## Crystals of space group P2/m: density of states near the Fermi level and volume per atom

Calculations with revPBE in SIESTA give the density of states near the Fermi level and volume per atom of 10 crystals of space group P2/m, collected in the table below. Unlike the other columns, the mean atomic mass needs no calculation, since the formula alone fixes it.

```
crystal   mean atomic mass (u)  DOS within 0.2 eV of the Fermi level (states/eV per atom)  volume per atom (Å³)
TaNbMo2                 116.44                                                        0.7                17.093
TiNbMo2                  83.17                                                        1.2                16.693
TaWMo2                  139.17                                                        0.4                16.588
NbWMo2                  117.16                                                        0.5                16.587
ScVMo2                   71.95                                                        1.1                16.568
NbVMo2                   83.94                                                        0.8                15.988
Ti4Si3Ge                 43.54                                                        0.6                15.418
Ti4HCl                   37.99                                                        1.0                14.774
Ni4HCl                   45.21                                                        1.2                12.848
HfWMo2N4                 76.28                                                        0.5                10.697
```

As a rule, mean atomic mass and volume per atom rise together in this table. HfWMo2N4 and Ti4Si3Ge go against this tendency. HfWMo2N4 has the higher mean atomic mass (76.28 u against 43.54 u), yet its volume per atom is smaller than that of Ti4Si3Ge: 10.697 Å³ compared with 15.418 Å³. Also at odds with the tendency are TaWMo2 and TaNbMo2. Of the two, TaWMo2 has the higher mean atomic mass, at 139.17 u against 116.44 u for TaNbMo2, and yet its volume per atom of 16.588 Å³ is smaller than the 17.093 Å³ of TaNbMo2. TaNbMo2 tops the list for volume per atom with 17.093 Å³, while HfWMo2N4 comes last with 10.697 Å³.